I used UPET with PET-OMat-S to calculate the mean nearest-neighbour distance and formation energy of 14 crystals that contain tantalum. The table collects the results. The mean atomic mass in the table is not a calculated result. It follows from the formula.

```
crystal	structure	mean nearest-neighbour distance (Å)	formation energy (eV/atom)	mean atomic mass (u)
TaW5	P2/m	2.75	-0.054	183.36
TaNb5W6	Cm	2.77	-0.034	145.71
HfTaGe	I4/mmm	2.75	-0.568	144.02
Ta3Te5Se	Cm	2.72	-0.316	139.98
Ta2Si	I4/mcm	2.61	-0.569	129.99
TaNi	P4/nmm	2.59	-0.242	119.82
TaCr2	P6_3/mmc	2.56	-0.116	94.98
TaCo3	R-3m	2.50	-0.247	89.44
TiTa3C4	P4/mmm	2.19	-0.740	79.85
TaNb2N3	R32	2.24	-1.169	68.13
TaCuN2	R-3m	1.92	-0.601	68.13
TaVC2	P-6	2.06	-0.062	63.98
TaCo4Ni3Si4	Pm	2.34	-0.419	58.76
Ti5TaC6	C2/m	2.17	-0.877	41.03
```

In most pairs of crystals, the one with the higher mean atomic mass also has the larger mean nearest-neighbour distance. One deviation concerns TaCuN2 and TaCo4Ni3Si4: with 68.13 u against 58.76 u, TaCuN2 has the higher mean atomic mass, yet its mean nearest-neighbour distance, 1.92 Å, is smaller than the 2.34 Å of TaCo4Ni3Si4. The mean nearest-neighbour distance of TaNb5W6, 2.77 Å, is the largest in the table, and that of TaCuN2, 1.92 Å, is the smallest.